We calculated the maximum atomic spin moments of 8 crystals of space group C2/m with WC in FLEUR and list the results below. Structural relaxation preceded these calculations and used PBEsol. The column of mean atomic mass is fixed by the composition and does not depend on the calculations.

| crystal | mean atomic mass (u) | max. spin moment of an atom (μB) |
|---|---|---|
| Co5Si3Ge2 | 52.42 | 0.5 |
| FePd3 | 93.78 | 3.1 |
| Co2Cu2Ag | 70.57 | 1.6 |
| Ti2TaNbO8 | 41.47 | 0.2 |
| Ni8Pd3Pt | 81.99 | 0.8 |
| FePt3 | 160.27 | 3.0 |
| Co7Cu | 59.51 | 1.7 |
| FeNi3 | 57.98 | 2.6 |

The maximum atomic spin moment ranges from 0.2 μB for Ti2TaNbO8 to 3.1 μB for FePd3. Ordered by mean atomic mass, the crystals fall roughly into the same order of maximum atomic spin moment. Compared with FeNi3, Ni8Pd3Pt has a higher mean atomic mass (81.99 u against 57.98 u) but a smaller maximum atomic spin moment (0.8 μB against 2.6 μB), contrary to the trend. Splitting the table into the 3 crystals that contain iron and the rest gives a mean maximum atomic spin moment of 2.9 μB for the first group and 1.0 μB for the second. Along the series FeNi3 2.6 μB, FePd3 3.1 μB, FePt3 3.0 μB, only one element changes, moving down a group, but the maximum atomic spin moment does not change in one direction.